### Defect formation energy, maximum shift of a host atom and outward shift of the neighbours for a set of point defects in crystals that contain mercury

The following table gives defect formation energy, maximum shift of a host atom and outward shift of the neighbours for each of 9 point defects in crystals that contain mercury, as calculated at the PET-OMat-S level in UPET 0.3.1.

| crystal | crystal structure | defect | defect formation energy (eV) | max. shift of a host atom (Å) | mean outward shift of neighbours (Å) |
|---|---|---|---|---|---|
| ZnCd2Hg2S5 | Cm | Cd-on-Hg antisite (site 1 of 2), cell of 50 atoms | -1.05 | 0.03 | -0.02 |
| LaTlHg2 | Heusler | Tl vacancy, cell of 31 atoms | 0.65 | 0.17 | -0.17 |
| ZnCdHgS3 | P3m1 | Hg-on-Zn antisite, +2% biaxial strain in the (0001) plane, cell of 24 atoms | 1.09 | 0.17 | 0.16 |
| Zn3HgS4 | P-4m2 | Hg-on-Zn antisite (site 1 of 2), +1.2% biaxial strain in the (001) plane, cell of 32 atoms | 1.56 | 0.18 | 0.17 |
| MgHgTe2 | R3m | Te-on-Hg antisite, cell of 28 atoms | 1.35 | 0.26 | 0.19 |
| Ga2HgSe4 | I-4 | Se-on-Ga antisite (site 2 of 2), cell of 35 atoms | 3.09 | 0.33 | 0.24 |
| Hg2AsI | R3m | Hg-on-I antisite, cell of 28 atoms | 1.48 | 0.33 | 0.30 |
| LiHg3 | P6_3/mmc | Hg vacancy, cell of 23 atoms | 0.22 | 0.41 | -0.11 |
| Cd4HgTe3Se2 | Imm2 | Se vacancy (site 2 of 2), cell of 29 atoms | 2.41 | 0.86 | 0.00 |

The outward shift of the neighbours and the defect formation energy tend to rise together: a larger outward shift of the neighbours usually comes with a higher defect formation energy. Against this trend, the Te-on-Hg antisite in MgHgTe2 has a larger outward shift of the neighbours than the Se vacancy in Cd4HgTe3Se2 (0.19 Å versus 0.00 Å), and still the defect formation energy of the Te-on-Hg antisite in MgHgTe2 is lower: 1.35 eV against 2.41 eV. A further exception appears for the Cd-on-Hg antisite in ZnCd2Hg2S5 and the Tl vacancy in LaTlHg2. Here the Cd-on-Hg antisite in ZnCd2Hg2S5 has a larger outward shift of the neighbours, -0.02 Å compared with -0.17 Å, but a defect formation energy that is lower, -1.05 eV compared with 0.65 eV.

The defects are treated as neutral. Atoms added or removed are exchanged with the pure elements, and the energies are given on that basis.